## Overview of the electron affinity, ionisation energy and band gap of films that contain oxygen

This table gives the electron affinity, ionisation energy and band gap of 7 films that contain oxygen. All values were calculated with PBE+D3(BJ) using GPAW 26.7.0. I took the geometries from a prior relaxation with PBE.

| crystal | crystal structure | film | electron affinity (eV) | ionisation energy (eV) | band gap (eV) |
|---|---|---|---|---|---|
| GeO2(001) | rutile | 8.7 Å | 6.580 | 7.01 | 0.4 |
| SnO2(101) | rutile | 10.8 Å | 6.562 | 7.05 | 0.5 |
| GeSnO4(010) | P2_12_12 | 10.2 Å | 6.050 | 7.25 | 1.2 |
| SnSiO4(100) | P-42_1m | 9.1 Å | 5.516 | 7.38 | 1.9 |
| ZnCdO2(11-20) | P3m1 | 5.2 Å | 4.695 | 5.82 | 1.1 |
| SiO2(0001) | P3_221 | 9.2 Å | 4.331 | 8.10 | 3.8 |
| Ga2O3(0001) | R-3c | 4.5 Å | 3.920 | 6.19 | 2.3 |

As a rule, though with some exceptions, I find a smaller band gap for crystals whose electron affinity is larger. For GeSnO4(010) and ZnCdO2(11-20), the trend is reversed: GeSnO4(010) has the larger electron affinity of the two (6.050 eV and 4.695 eV), but the band gap of GeSnO4(010) (1.2 eV) is larger than that of ZnCdO2(11-20) (1.1 eV). I obtain the largest electron affinity for GeO2(001), with 6.580 eV, and the smallest for Ga2O3(0001), with 3.920 eV. The mean electron affinity is 6.043 eV among the 3 crystals that contain tin and 4.881 eV among the others.